Formation energy and volume per atom across crystals of space group P4/mmm, computed values

The values in the table are computed ones: the formation energy and volume per atom of 16 crystals of space group P4/mmm, from PBEsol runs in VASP. We list the mean atomic mass as well, but it is fixed by the formula and not computed in these runs.

```
crystal	formation energy (eV/atom)	mean atomic mass (u)	volume per atom (Å³)
Ca2CeWS6	-1.0548	59.65	24.3
Na2TiMoO6	-2.3514	28.58	11.4
NiCu2Hg	0.0821	96.59	13.2
Mn2ZnNi	0.0813	58.49	12.3
MgZnAu6	-0.2704	158.94	16.5
NaLaTi2S6	-1.4151	45.00	20.6
Co2Ni9Pt	-0.0122	70.10	10.8
ZnAg2Pt	-0.0026	119.05	15.5
TiTaCo6	-0.2840	72.80	11.2
LuYAl6	-0.4426	53.22	18.3
W3MoSe12	0.2305	99.70	29.2
Sr2ZrNbO6	-3.1479	45.54	13.5
TlAuBi2	0.1110	204.83	26.1
Rb2GeSnBr6	-1.2262	84.17	35.4
SrCa2PN	-1.0042	42.55	22.0
LiPt4Bi2P	-0.1931	154.52	23.7
```

Crystals with a higher formation energy tend to have a higher mean atomic mass as well, though this is not a strict rule. Compare NiCu2Hg with MgZnAu6. Although NiCu2Hg has a higher formation energy (0.0821 eV/atom versus -0.2704 eV/atom), its mean atomic mass is lower (96.59 u versus 158.94 u).

A further exception is Mn2ZnNi compared with Rb2GeSnBr6: Mn2ZnNi has the higher formation energy (0.0813 eV/atom against -1.2262 eV/atom), yet its mean atomic mass is lower (58.49 u against 84.17 u). In the formation energy column the two ends are W3MoSe12 and Sr2ZrNbO6: W3MoSe12 has the highest formation energy with 0.2305 eV/atom, and Sr2ZrNbO6 the lowest formation energy with -3.1479 eV/atom.